**The density of states near the Fermi level and net spin moment per atom of films with (001) faces**

Here are 15 films with (001) faces, each with its density of states near the Fermi level and net spin moment per atom as calculated using r2SCAN in VASP. The crystal structures had already been relaxed with PBEsol before these calculations were made.

| crystal | crystal structure | film | DOS within 0.2 eV of the Fermi level (states/eV per atom) | net moment per atom (μB) |
|---|---|---|---|---|
| V4GaS8(001) | F-43m | 9.6 Å | 0.1 | 0.38 |
| FeB(001) | Pnma | 9.9 Å | 0.5 | 0.97 |
| Fe2CoNi(001) | Cmcm | 6.1 Å | 0.5 | 2.14 |
| MnAlGe(001) | P4/nmm | 11.7 Å | 0.6 | 1.00 |
| FeNi(001) | – | 9 Å, Fe at the surface | 0.6 | 1.81 |
| FeGe(001) | P2_13 | 4.6 Å | 0.6 | 1.21 |
| MnP(001) | Pnma | 8.7 Å | 0.7 | 1.02 |
| Ni2PdPt(001) | – | 9 Å, Pt at the surface | 0.8 | 0.62 |
| MnCo(001) | – | 8 Å, Mn at the surface | 0.9 | 2.73 |
| FeNi2(001) | P2/m | 6.0 Å | 0.9 | 1.48 |
| Co3Ni2(001) | C2/m | 7.7 Å | 1.0 | 1.42 |
| CoRh(001) | P2/m | 12.6 Å | 1.0 | 1.42 |
| CoNi4(001) | C2/m | 15.7 Å | 1.2 | 0.93 |
| Ni5Pd(001) | P2/m | 18.3 Å | 1.2 | 0.68 |
| Ni(001) | fcc | 12.1 Å | 1.3 | 0.73 |

MnCo(001) has the largest net spin moment per atom in the table, 2.73 μB, and V4GaS8(001) the smallest net spin moment per atom, 0.38 μB. Knowing the density of states near the Fermi level of a crystal in this table tells one little about its net spin moment per atom. Among the 5 crystals that contain cobalt, the mean net spin moment per atom comes to 1.73 μB, whereas the other crystals average 0.99 μB.